# Computed minimum direct gaps across crystals of space group R3m

This table brings together the minimum direct gaps of 10 crystals of space group R3m. The numbers come from calculations with BLYP in SIESTA 5.4.2. We took structures that had already been relaxed with r2SCAN. One column, the mean atomic mass, is simply worked out from the formula rather than calculated.

```
crystal,minimum direct gap (eV),mean atomic mass (u)
SiC,3.6,20.05
ScGe3H3O6,2.4,27.84
Mg4Zn3O7,2.6,28.95
B2SbP,1.6,43.59
Ga3In2N5,0.3,50.88
ZrHf2TiO8,2.1,52.01
ZrHf2GeO8,2.3,54.07
B2SbAs,1.6,54.58
GaAlAs2,1.0,61.64
Cd5Se2S3,0.8,81.62
```

The minimum direct gap spans from 0.3 eV for Ga3In2N5 up to 3.6 eV for SiC. On the whole, the mean atomic mass and the minimum direct gap run against each other: where the mean atomic mass is higher, the minimum direct gap tends to be smaller.

Compare B2SbAs with Ga3In2N5: the mean atomic mass is higher for B2SbAs (54.58 u against 50.88 u), while the minimum direct gap is larger (1.6 eV against 0.3 eV). The 4 crystals that contain oxygen have a mean minimum direct gap of 2.4 eV, compared with 1.5 eV for the rest. The calculations cover every crystal listed, but they don't show whether each one can be made, and some exist only on paper so far.